## The densities of states near the Fermi level of crystals of space group P3m1

Calculated densities of states near the Fermi level are given for 16 crystals of space group P3m1. The calculations were done with PBE in CP2K 2026.2. A separate method, PBE+D3(BJ), was used earlier to relax the structures. The mean atomic mass is not a result of the calculations. It follows from the formula.

| crystal | DOS within 0.2 eV of the Fermi level (states/eV per atom) | mean atomic mass (u) |
|---|---|---|
| ZrHfPtSe6 | 0.12 | 104.29 |
| Ti2SeS3 | 0.22 | 45.15 |
| Hf2TaSeS5 | 0.27 | 86.36 |
| Zr2Te3Se | 0.30 | 107.37 |
| HfNbPtSe6 | 0.33 | 104.48 |
| NbWSeS3 | 0.46 | 75.32 |
| TiPd2Te4Se2 | 0.51 | 103.23 |
| NbMoTe2Se2 | 0.58 | 100.33 |
| TaMoTe3S | 0.60 | 115.29 |
| ScTaTe2Se2 | 0.65 | 106.51 |
| Ta2Se3S | 0.76 | 105.15 |
| TaNbSe2S2 | 0.82 | 82.65 |
| TaReTe2S2 | 0.85 | 114.41 |
| Re2Te3Se | 0.89 | 139.03 |
| PtReSeS3 | 0.89 | 92.74 |
| Nb2TeSe2S | 0.96 | 83.90 |

Of all entries, the density of states near the Fermi level of Nb2TeSe2S is highest (0.96 states/eV per atom). That of ZrHfPtSe6 is lowest (0.12 states/eV per atom). A clear link between density of states near the Fermi level and mean atomic mass is not seen here. A mean density of states near the Fermi level of 0.24 states/eV per atom is obtained for the 3 crystals that contain hafnium. The remaining crystals give 0.65 states/eV per atom.